### Calculated mean nearest-neighbour distance and formation energy for crystals that contain titanium

This entry collects mean nearest-neighbour distance and formation energy for 10 crystals that contain titanium. None of the values is measured: I calculated all of them in GPAW 26.7.0 with PBEsol.

```
crystal        structure  mean nearest-neighbour distance (Å)  formation energy (eV/atom)
Li2TiTa             Pmm2                                 2.70                      0.3487
TiMnSi2Pb2          C2/m                                 2.67                      0.1903
HfTi7Si8            Pmmm                                 2.63                     -0.5936
ZrTiCu2             Amm2                                 2.57                     -0.0680
TiPbSeO2            Pmm2                                 2.15                     -1.6836
Sr2TiPbO6           I4/m                                 2.10                     -2.4865
TiWC                 R3m                                 2.09                     -0.4222
Zr2HfTiPb4O12       Amm2                                 2.07                     -2.4898
ZrTiPb2O6           I4mm                                 2.05                     -2.4457
TiSn3O8              R-3                                 2.02                     -1.9802
```

I see a general tendency for the mean nearest-neighbour distance to be larger in crystals whose formation energy is higher. The mean nearest-neighbour distance of TiWC is smaller than that of TiPbSeO2 (2.09 Å against 2.15 Å), even though TiWC has the higher formation energy (-0.4222 eV/atom against -1.6836 eV/atom). Another case that does not fit is TiSn3O8 compared with Sr2TiPbO6. With -1.9802 eV/atom against -2.4865 eV/atom, TiSn3O8 has the higher formation energy, and still its mean nearest-neighbour distance of 2.02 Å is smaller than the 2.10 Å I obtain for Sr2TiPbO6. The mean nearest-neighbour distance ranges from 2.02 Å for TiSn3O8 to 2.70 Å for Li2TiTa.